Sheets that contain zirconium: ionisation energy, electron affinity and band gap

For 15 sheets that contain zirconium I ran PBE calculations in CP2K 2026.2. The table shows the resulting ionisation energy, electron affinity and band gap.

\begin{tabular}{lrrr}
\hline
crystal & ionisation energy (eV) & electron affinity (eV) & band gap (eV) \\
\hline
ZrF2 & 4.7 & 3.1 & 1.61 \\
Zr3Cl2F4 & 4.5 & 3.2 & 1.32 \\
ZrHf3S8 & 6.6 & 5.3 & 1.29 \\
ZrCl2 & 4.1 & 3.0 & 1.06 \\
ZrHfSeS3 & 6.3 & 5.5 & 0.86 \\
Zr2PtSe6 & 5.5 & 4.8 & 0.73 \\
ZrHf2TiS8 & 6.4 & 5.7 & 0.72 \\
Zr2Hf2Se5S3 & 6.0 & 5.3 & 0.68 \\
ZrTiPt2S8 & 6.0 & 5.4 & 0.66 \\
Zr3Se5S & 5.8 & 5.2 & 0.60 \\
ZrHf2Se6 & 5.7 & 5.1 & 0.58 \\
Zr2HfSe6 & 5.7 & 5.2 & 0.55 \\
ZrHf2TeSe4S & 5.2 & 5.0 & 0.19 \\
ZrHf3TeSe7 & 5.3 & 5.1 & 0.17 \\
Zr2TiSe6 & 5.5 & 5.4 & 0.16 \\
\hline
\end{tabular}

I get the highest ionisation energy for ZrHf3S8, 6.6 eV, and the lowest ionisation energy for ZrCl2, 4.1 eV. Crystals with a higher ionisation energy mostly have a larger electron affinity as well, though not in every case.

It doesn't hold for every pair. For Zr3Se5S I get an ionisation energy of 5.8 eV and an electron affinity of 5.2 eV, for Zr2TiSe6 an ionisation energy of 5.5 eV and an electron affinity of 5.4 eV, so Zr3Se5S has the higher ionisation energy but its electron affinity is smaller. The mean ionisation energy is 6.0 eV among the 7 crystals that contain sulfur, against 5.1 eV among those that don't.